For 15 films with (001) faces, the mean nearest-neighbour distance and surface energy were computed with EAM using LAMMPS 22 Jul 2025, and the results are collected in the following table.

\begin{tabular}{lrrrr}
\hline
crystal & crystal structure & film & mean nearest-neighbour distance (Å) & surface energy (J/m²) \\
\hline
AlCu(001) & Pmmn & 15.5 Å & 2.5116 & 1.2 \\
Pd(001) & Fd-3m & 6.6 Å & 2.5766 & 1.7 \\
NiCu(001) & C2/m & 4.2 Å & 2.4488 & 1.7 \\
Pt(001) & fcc & 5.9 Å & 2.6837 & 1.6 \\
Ta(001) & bcc & 8.3 Å & 2.8429 & 2.0 \\
CuAg(001) & C2/m & 4.3 Å & 2.6071 & 1.2 \\
Cu(001) & fcc & 14.3 Å & 2.5465 & 1.3 \\
WMo(001) & Imma & 13.3 Å & 2.7172 & 2.4 \\
Fe2CoNi(001) & Cmcm & 8.2 Å & 2.4364 & 1.7 \\
Nb(001) & bcc & 14.7 Å & 2.8006 & 2.4 \\
Zr(001) & fcc & 11.3 Å & 3.2116 & 1.4 \\
Fe(001) & bcc & 7.0 Å & 2.4753 & 1.8 \\
Au(001) & fcc & 12.4 Å & 2.8862 & 0.6 \\
NiAu(001) & C2/m & 12.9 Å & 2.5836 & 1.3 \\
Fe3Ni2(001) & C2/m & 16.5 Å & 2.4668 & 1.9 \\
\hline
\end{tabular}

Of the crystals listed, Zr(001) has the largest mean nearest-neighbour distance, 3.2116 Å, and Fe2CoNi(001) has the smallest mean nearest-neighbour distance, 2.4364 Å. For the crystals listed here, the mean nearest-neighbour distance and the surface energy appear to be unrelated.